Crystals that contain scandium, calculated volume per atom, transverse speed of sound and Poisson's ratio

Set: 8 crystals that contain scandium. Quantities: volume per atom, transverse speed of sound and Poisson's ratio. Source: PBE calculations in SIESTA.

| crystal | structure | volume per atom (Å³) | transverse speed of sound (km/s) | Poisson's ratio |
|---|---|---|---|---|
| Sc3AlN4 | Cmmm | 10.8 | 5.989 | 0.204 |
| Sc2Al2InN5 | R-3m | 10.7 | 4.959 | 0.243 |
| Sc3InN4 | Pm-3m | 12.0 | 4.915 | 0.217 |
| ScInN2 | P4/mmm | 12.5 | 4.235 | 0.238 |
| Sc3InC | Pm-3m | 19.0 | 4.224 | 0.173 |
| Sc3SnN | Pm-3m | 17.8 | 3.905 | 0.214 |
| Sc2AlRu | P4/mmm | 17.8 | 3.425 | 0.271 |
| ScRu | CsCl type | 16.6 | 2.709 | 0.335 |

Of all entries, Sc3InC shows the largest volume per atom, 19.0 Å³. At the other end is Sc2Al2InN5, with 10.7 Å³. A larger volume per atom usually goes with a lower transverse speed of sound in this table. Compare Sc3InC and ScRu. Sc3InC has the larger volume per atom, 19.0 Å³ against 16.6 Å³. Its transverse speed of sound, 4.224 km/s, is still higher than the 2.709 km/s of ScRu. Mean volume per atom: 12.8 Å³ for the 5 crystals that contain nitrogen, 17.8 Å³ for the others.